This section reports band gaps of 7 crystals of four elements, computed with GLLB-SC in GPAW 26.7.0. The calculations were performed on structures previously relaxed with PBEsol. Mean atomic masses in the table are derived from the formulae, not from the calculations. It is not shown here that all of these crystals are obtainable. Several may exist only on paper.

| crystal | mean atomic mass (u) | band gap (eV) |
|---|---|---|
| CsCSN (Pnma) | 47.7 | 6.88 |
| Sr4H4Br3Cl (I4mm) | 52.5 | 6.76 |
| Al8Sb4AsP3 (R3m) | 54.4 | 1.11 |
| BaHfGa2O6 (I-42m) | 55.1 | 4.81 |
| AlGaSbAs (Pmm2) | 73.3 | 0.48 |
| ZrHfSe2O2 (Pmm2) | 76.6 | 2.03 |
| Ge3Sn2Te3S2 (Cm) | 90.2 | 0.47 |

In general, the mean atomic mass is lower where the band gap is larger. The relation is a tendency, not a rule. BaHfGa2O6 and Al8Sb4AsP3 do not follow this tendency. BaHfGa2O6 has the larger band gap (4.81 eV against 1.11 eV), but its mean atomic mass (55.1 u) is higher than that of Al8Sb4AsP3 (54.4 u). The band gap ranges from 0.47 eV for Ge3Sn2Te3S2 to 6.88 eV for CsCSN.